### Calculated phonon-limited resistivity at 300 K, mean nearest-neighbour distance, Debye temperature and electron mean free path at 300 K for crystals of space group P3m1 that contain nitrogen

The unnamed code was used with PBEsol for all entries. The table holds phonon-limited resistivity at 300 K, mean nearest-neighbour distance, Debye temperature and electron mean free path at 300 K. It covers 10 crystals of space group P3m1 that contain nitrogen.

```
crystal   resistivity from phonons at 300 K (μΩ cm)  mean nearest-neighbour distance (Å)  elastic Debye temperature (K)  electron mean free path at 300 K (nm)
TiVMo2N4                                         55                               2.1044                            859                                   2.51
VW3CN3                                           38                               2.1429                            610                                   3.30
HfMoCN                                           39                               2.1986                            589                                   4.58
ZrHfCN                                           26                               2.2848                            561                                   5.99
Ta2NbCN2                                         19                               2.2098                            618                                   7.43
TiVCN                                            25                               2.0909                            821                                   8.37
TiNbN                                            36                               2.1035                            580                                   9.42
ZrNbN                                            33                               2.2014                            491                                   9.49
HfNbN                                            34                               2.1979                            445                                  10.19
HfNbCN                                           24                               2.2213                            572                                  12.91
```

Compare the Debye temperature with the electron mean free path at 300 K. Crystals with a higher Debye temperature mostly have a shorter electron mean free path at 300 K. This is a tendency, not a rule. Not every pair fits. TiVCN has the higher Debye temperature, 821 K compared with 589 K for HfMoCN. Its electron mean free path at 300 K, 8.37 nm, is longer than the 4.58 nm of HfMoCN. Averages help here. The 5 crystals that contain niobium reach a mean electron mean free path at 300 K of 9.89 nm. The rest give a mean of 4.95 nm. Among these crystals, HfNbCN has the longest electron mean free path at 300 K. TiVMo2N4 has the shortest one. HfMoCN and TiNbN have nearly the same Debye temperature: 589 K and 580 K. Their electron mean free path at 300 K differs clearly: 4.58 nm and 9.42 nm.

Calculations like these leave one question open. Can each crystal actually be made? They do not say, and some crystals here are only predicted.